# Calculated volume per atom and elastic constant C13 of crystals of space group P3m1

The volume per atom and elastic constant C13 of 17 crystals of space group P3m1 were calculated with PBEsol by means of the unnamed code. The values are reported in the table below.

| crystal | volume per atom (Å³) | C13 (GPa) |
|---|---|---|
| ScAl5N6 | 11.0 | 114.2 |
| GaIn5SbP5 | 25.9 | 34.4 |
| ZrNb2VN4 | 10.2 | 170.1 |
| TaNbN | 13.3 | 201.5 |
| TiNb2CN2 | 10.3 | 240.7 |
| Zn2BeSe2S | 19.6 | 43.0 |
| AlGaIn4P6 | 23.6 | 38.9 |
| AlGaBiP | 25.4 | 31.8 |
| AlWC2 | 12.5 | 143.4 |
| HfMo2SiC4 | 12.7 | 150.6 |
| Cd4SeS3 | 25.5 | 42.2 |
| Ti3NbAl2N2 | 13.1 | 103.7 |
| AlGaBiAs | 27.1 | 28.7 |
| TaMoN | 12.7 | 256.6 |
| Cd6Te3Se2S | 30.5 | 33.3 |
| Ta2NbSiC4 | 13.0 | 159.6 |
| Hg6SeS5 | 25.9 | 42.2 |

Among the crystals listed, TaMoN has the highest elastic constant C13, at 256.6 GPa, whereas the lowest elastic constant C13, 28.7 GPa, belongs to AlGaBiAs. The volume per atom and the elastic constant C13 are broadly related in the opposite sense, a larger volume per atom usually going with a lower elastic constant C13. The tendency does not hold for TaNbN and ScAl5N6. Here TaNbN has the larger volume per atom (13.3 Å³, against 11.0 Å³ for ScAl5N6), but its elastic constant C13, 201.5 GPa, is higher than the 114.2 GPa found for ScAl5N6. TaMoN and ZrNb2VN4 constitute a further case in which the tendency is not obeyed. Despite the larger volume per atom of TaMoN (12.7 Å³, as against 10.2 Å³), the elastic constant C13 calculated for TaMoN, 256.6 GPa, is higher than the 170.1 GPa of ZrNb2VN4.